# Calculated electron affinity, band gap and ionisation energy for films that contain selenium

This table lists the electron affinity, band gap and ionisation energy of 9 films that contain selenium, calculated with PBE+D3 in GPAW 26.7.0. The geometries used here were obtained from an earlier relaxation with PBE.

| crystal | crystal structure | film | electron affinity (eV) | band gap (eV) | ionisation energy (eV) |
|---|---|---|---|---|---|
| Si2SeO3(001) | – | 7 Å, Se at the surface | 4.034 | 2.407 | 6.4 |
| MgZnSe2(11-20) | P3m1 | 8.3 Å | 3.690 | 2.358 | 6.0 |
| Cd2TeSe(11-20) | P3m1 | 4.5 Å | 3.587 | 2.136 | 5.7 |
| Zn2TeSe(11-20) | P3m1 | 8.4 Å | 3.699 | 1.852 | 5.6 |
| Zn2SeS(10-10) | P6_3mc | 6.8 Å | 4.081 | 1.633 | 5.7 |
| BaSeS(010) | Cc | 9.9 Å | 3.117 | 1.244 | 4.4 |
| CdHgTeSe(11-20) | R3m | 9.1 Å | 4.257 | 1.006 | 5.3 |
| CuAgGeSe3(010) | Cm | 4.1 Å | 3.834 | 0.965 | 4.8 |
| InCuSe2(100) | Pmn2_1 | 6.2 Å | 4.128 | 0.667 | 4.8 |

Of the crystals listed, Si2SeO3(001) has the largest band gap (2.407 eV) and InCuSe2(100) the smallest (0.667 eV). The band gap and the ionisation energy broadly increase together: where the band gap is larger, the ionisation energy is usually higher. BaSeS(010) and CuAgGeSe3(010) run against the tendency: with a band gap of 1.244 eV against 0.965 eV, BaSeS(010) has the larger band gap, whereas its ionisation energy, 4.4 eV against 4.8 eV, is lower.